Mean nearest-neighbour distance and band gap of crystals of space group P1

We calculated the mean nearest-neighbour distance and band gap of 11 crystals of space group P1 with PBEsol, using the unnamed code. The results are summarized in the table.

```
crystal      mean nearest-neighbour distance (Å)  band gap (eV)
ScAlGa2O6                                  1.856          3.046
Zn2Cd3HgTe6                                2.689          0.504
SiO2                                       1.620          5.758
In4Te3S3                                   2.543          0.881
Zn5TeSeS3                                  2.364          1.582
Si8GeSn3                                   2.407          0.247
ZrHf3S8                                    2.507          0.898
Ti3GeN4O2                                  1.817          2.248
ScGa2InO6                                  1.929          2.166
MgGa2TeSe3                                 2.475          1.622
GaAg2BSe3S                                 2.167          1.070
```

As a rule, the band gap is smaller where the mean nearest-neighbour distance is larger, though the trend is not strict. For In4Te3S3 and Si8GeSn3, the relation is reversed. The mean nearest-neighbour distance of In4Te3S3 is larger (2.543 Å against 2.407 Å), but its band gap is larger (0.881 eV against 0.247 eV). The mean nearest-neighbour distance ranges from 1.620 Å for SiO2 to 2.689 Å for Zn2Cd3HgTe6.